### Films with (010) faces: electron affinity and surface energy

Calculated with PBEsol in SIESTA, the electron affinity and surface energy of 13 films with (010) faces are collected in the table below.

| crystal | crystal structure | film | electron affinity (eV) | surface energy (J/m²) |
|---|---|---|---|---|
| ZrS2(010) | P2_1/c | 9.5 Å | 3.3 | 1.1 |
| AlAsN2O(010) | Cc | 5.8 Å | 4.4 | 1.6 |
| Al5InP6(010) | Cm | 17.6 Å | 4.5 | 1.0 |
| Li2TaNbO6(010) | Amm2 | 13.1 Å | 4.3 | 0.3 |
| Al3InAs4(010) | Cm | 10.2 Å | 3.8 | 0.7 |
| PbF2(010) | Pnma | 9.6 Å | 2.0 | 0.5 |
| MgZn3O4(010) | Cm | 8.1 Å | 3.8 | 1.4 |
| YSc2InN4(010) | C2/m | 8.2 Å | 2.6 | 2.5 |
| OsSe2(010) | Pnnm | 11.9 Å | 4.9 | 1.4 |
| Na2In3AgS6(010) | C2/m | 17.0 Å | 3.7 | 0.7 |
| HfPt2TeSe5(010) | Cm | 3.8 Å | 4.8 | 0.6 |
| Sc3GaIn2N6(010) | C2/m | 14.4 Å | 3.2 | 2.2 |
| SiO2(010) | Pna2_1 | 7.1 Å | 4.3 | 2.1 |

Of all entries, OsSe2(010) has the largest electron affinity, at 4.9 eV, and PbF2(010) the smallest, at 2.0 eV. In these data, electron affinity and surface energy do not appear to be related in any clear way.